### Crystals of three elements: calculated minimum direct gap and effective electron mass

For 12 crystals of three elements, the minimum direct gap and effective electron mass were calculated with GFN1-xTB using tblite 0.8.0, and the results are given below. These calculations start from structures relaxed with another method, PBEsol. The mean atomic mass requires no calculation beyond the formula itself.

```
crystal          minimum direct gap (eV)  mean atomic mass (u)  electron mass (mₑ)
TiSi6C7 (R3m)                       0.84                  21.5                1.67
TiSi3C4 (P3m1)                      0.79                  22.5                1.14
Si5GeN8 (Pm)                        5.15                  23.2                0.70
Si6GeC7 (R3m)                       2.99                  23.2                0.52
Si4GeC5 (P3m1)                      3.24                  24.5                0.83
ZrSi4C5 (P3m1)                      1.22                  26.4                3.80
ZrSi3C4 (P3m1)                      0.97                  27.9                1.46
Si4SnC5 (P3m1)                      2.61                  29.1                0.78
Si4SnC5 (R3m)                       2.92                  29.1                0.60
HfSi6C7 (R3m)                       1.60                  30.8                3.56
Si4PbC5 (P3m1)                      2.86                  38.0                0.98
Ag5BrCl4 (C2/m)                     1.90                  76.1                0.61
```

Crystals with a larger minimum direct gap mostly have a smaller effective electron mass, though not without exception. Compare Si4GeC5 and Ag5BrCl4: the minimum direct gap is 3.24 eV for Si4GeC5 and 1.90 eV for Ag5BrCl4, yet the effective electron mass of Si4GeC5, 0.83 mₑ, is larger than that of Ag5BrCl4, 0.61 mₑ. In the series Si4GeC5 0.83 mₑ, Si4SnC5 (P3m1) 0.78 mₑ, Si4PbC5 0.98 mₑ, one element moves down its group, but the effective electron mass neither rises nor falls throughout.